### Crystals of three elements compared by mean nearest-neighbour distances

The table lists the mean nearest-neighbour distances of 12 crystals of three elements, calculated with PET-OMat-S in UPET 0.3.1. The mean atomic mass is not a calculated result. It follows from the chemical formula.

```
crystal   structure  mean nearest-neighbour distance (Å)  mean atomic mass (u)
Ru4SiGe3         R3                                 2.44                    81
NaLuO2         R-3m                                 2.31                    57
CsLaSi4      C222_1                                 2.71                    64
GaFe2Co     Heusler                                 2.49                    60
CoPd3N       P4/mmm                                 2.13                    78
Co5NiRu          Cm                                 2.48                    65
Si2GeC          R3m                                 2.04                    35
AlGa5P6          Pm                                 2.38                    47
AlAuTe2       I-42d                                 2.69                   120
CdCO3          Pnma                                 1.51                    34
AlB2N3           Cc                                 1.52                    15
Fe9CoPd2     P4/mmm                                 2.51                    65
```

A higher mean atomic mass tends to come with a larger mean nearest-neighbour distance. The trend does not always hold. Ru4SiGe3 has a higher mean atomic mass than CsLaSi4 (81 u against 64 u), yet its mean nearest-neighbour distance is smaller: 2.44 Å compared with 2.71 Å. At 2.71 Å, the mean nearest-neighbour distance of CsLaSi4 is the largest in the table. At 1.51 Å, that of CdCO3 is the smallest.